Computed formation energy, maximum atomic spin moment and volume per atom of crystals that contain manganese

For 9 crystals that contain manganese, the formation energy, maximum atomic spin moment and volume per atom given here were computed at the PBE level using VASP.

| crystal | structure | formation energy (eV/atom) | max. spin moment of an atom (μB) | volume per atom (Å³) |
|---|---|---|---|---|
| Mn7CrAs4P2 | Cm | −0.295 | 2.6 | 13.5 |
| Mn2Cd2Sn | P-4 | 0.389 | 3.6 | 20.9 |
| Mg6Mn16SiGe6 | Fm-3m | −0.071 | 2.5 | 14.6 |
| MnCdS2 | R-3m | −0.498 | 4.3 | 19.1 |
| Mn3Al3Ir2 | P-6m2 | −0.377 | 3.3 | 15.3 |
| Nb9Mn2Ni2Ge | I4/mcm | −0.152 | 2.0 | 16.1 |
| Mn24AlCo4 | I-43m | −0.005 | 1.0 | 11.0 |
| Mn2GeSn3 | I4_1/amd | 0.255 | 3.6 | 21.1 |
| MnGeP3 | Pnma | −0.136 | 2.1 | 16.4 |

The maximum atomic spin moments range from 1.0 μB for Mn24AlCo4 to 4.3 μB for MnCdS2. Crystals with a larger volume per atom tend to have a larger maximum atomic spin moment as well, although the trend is not without exceptions. Nb9Mn2Ni2Ge and Mn7CrAs4P2 run counter to this tendency. Nb9Mn2Ni2Ge has the larger volume per atom of the two, 16.1 Å³ against 13.5 Å³, but a smaller maximum atomic spin moment, 2.0 μB against 2.6 μB.